For this exercise we take 7 point defects in crystals that contain tantalum and tabulate their outward shift of the neighbours and maximum shift of a host atom. Every value was calculated with r2SCAN, using VASP 6.6.1.

| crystal | crystal structure | defect | mean outward shift of neighbours (Å) | max. shift of a host atom (Å) |
|---|---|---|---|---|
| HfTiTa2Si8 | Pm | Ta-on-Si antisite (site 3 of 8), cell of 24 atoms | 0.089 | 0.2 |
| TiTaNbC3 | I4mm | C vacancy (next to 1 Nb, 4 Ta and 1 Ti), cell of 29 atoms | 0.086 | 0.1 |
| TaNbC2 | R-3m | C vacancy (next to 6 Nb), cell of 31 atoms | 0.069 | 0.1 |
| Ti3TaSi4 | Pmmm | Si-on-Ti antisite (site 2 of 3), cell of 32 atoms | 0.039 | 0.3 |
| TaNb3P4 | C2 | P-on-Ta antisite, cell of 32 atoms | 0.016 | 0.0 |
| Ta2N | P-31m | N vacancy (site 1 of 2), cell of 26 atoms | -0.005 | 0.0 |
| Ta2NbIr | Heusler | Ir vacancy, cell of 31 atoms | -0.046 | 0.0 |

As a general tendency, where the maximum shift of a host atom is larger, the outward shift of the neighbours is larger too. Compare the Si-on-Ti antisite in Ti3TaSi4 with the C vacancy in TiTaNbC3. The maximum shift of a host atom of the Si-on-Ti antisite in Ti3TaSi4 is larger (0.3 Å against 0.1 Å), while its outward shift of the neighbours is smaller (0.039 Å against 0.086 Å).